The table below lists the mean nearest-neighbour distance and surface energy of 7 films with (10-10) faces that contain palladium, all calculated with MEAM in LAMMPS 22 Jul 2025.

```
crystal,crystal structure,film,mean nearest-neighbour distance (Å),surface energy (J/m²)
NiPd(10-10),P-3m1,9.3 Å,2.516,1.3
Pd(10-10),P6_3/mmc,9.5 Å,2.663,1.5
Ni2Pd(10-10),CdI2 type,11.4 Å,2.488,1.5
NiPd5(10-10),P-3m1,7.2 Å,2.627,1.6
FePd(10-10),NiAs type,4.6 Å,2.611,1.8
Co2Pd(10-10),P6_3/mmc,14.5 Å,2.456,2.0
CoPd(10-10),R-3m,5.3 Å,2.548,2.0
```

If the crystals are sorted by surface energy, their mean nearest-neighbour distance shows no clear pattern. The 3 crystals that contain nickel have a mean surface energy of 1.5 J/m², compared with 1.8 J/m² for the rest.